## Calculated mean nearest-neighbour distances of crystals of space group Pm-3n

In GPAW, with LDA, the mean nearest-neighbour distances were calculated for 14 crystals of space group Pm-3n, and the table reports the results. The column of mean atomic mass needs no calculation, since it follows from the formula.

```
crystal  mean atomic mass (u)  mean nearest-neighbour distance (Å)
Nb3Ge                      88                               2.6050
V3Ge                       56                               2.4013
Nb3Au                     119                               2.6440
Nb3In                      98                               2.6822
V3Ir                       86                               2.4154
V3Ga                       56                               2.4112
Nb3Al                      76                               2.6250
Nb3Ga                      87                               2.6135
Mo3Si                      79                               2.4845
Cr3Si                      46                               2.2809
Mo3Ge                      90                               2.5067
Nb3Pt                     118                               2.6198
V3Sn                       68                               2.4981
W3Si                      145                               2.5048
```

In general, a higher mean atomic mass goes with a larger mean nearest-neighbour distance in this table. The tendency does not hold for W3Si and Nb3Al. Of the two, W3Si has the higher mean atomic mass (145 u against 76 u), while its mean nearest-neighbour distance is smaller: 2.5048 Å against 2.6250 Å.

The mean nearest-neighbour distance ranges from 2.2809 Å for Cr3Si to 2.6822 Å for Nb3In. Along the series Cr3Si 2.2809 Å, Mo3Si 2.4845 Å, W3Si 2.5048 Å, where one element moves down its group, the mean nearest-neighbour distance rises at each step.